Below you'll find 17 crystals that contain nickel with their density of states near the Fermi level and degree of spin polarisation near the Fermi level. These are calculated values. The method was PBE, run in CP2K 2026.2.

| crystal | DOS within 0.2 eV of the Fermi level (states/eV per atom) | degree of spin polarisation (%) |
|---|---|---|
| Mn2NiAuAs2 (R3m) | 0.22 | 79.36 |
| FeNiAu2 (P4/mmm) | 1.16 | 74.97 |
| Mn2NiAuSb2 (R3m) | 0.21 | 74.04 |
| Fe3Ni5 (Pmm2) | 0.97 | 66.55 |
| MnFeNiPd (Ama2) | 0.96 | 65.32 |
| FeNiGe (P6_3/mmc) | 0.93 | 60.79 |
| FeNiPdPt (Pmmm) | 0.77 | 55.53 |
| MnFeNi2 (Pmmm) | 0.77 | 54.08 |
| NiCu (C2/m) | 1.07 | 53.64 |
| AlNi6Cu (P4/mmm) | 1.03 | 50.07 |
| Fe2NiPt (Pmmm) | 0.64 | 49.78 |
| LaNi4Cu (P-6m2) | 0.93 | 46.66 |
| Ni5B (I4/mmm) | 0.96 | 44.83 |
| Al3Co2Ni (P-3m1) | 0.36 | 38.39 |
| MnGaNi2 (Heusler) | 0.69 | 36.73 |
| MnNiGe (P6_3/mmc) | 0.69 | 25.10 |
| Ti2Nb2Co5Ni (P4/mmm) | 0.97 | 21.13 |

For degree of spin polarisation near the Fermi level, Mn2NiAuAs2 is at the top with 79.36 %. Ti2Nb2Co5Ni is at the bottom with 21.13 %. Density of states near the Fermi level and degree of spin polarisation near the Fermi level don't seem to be related here in any clear way.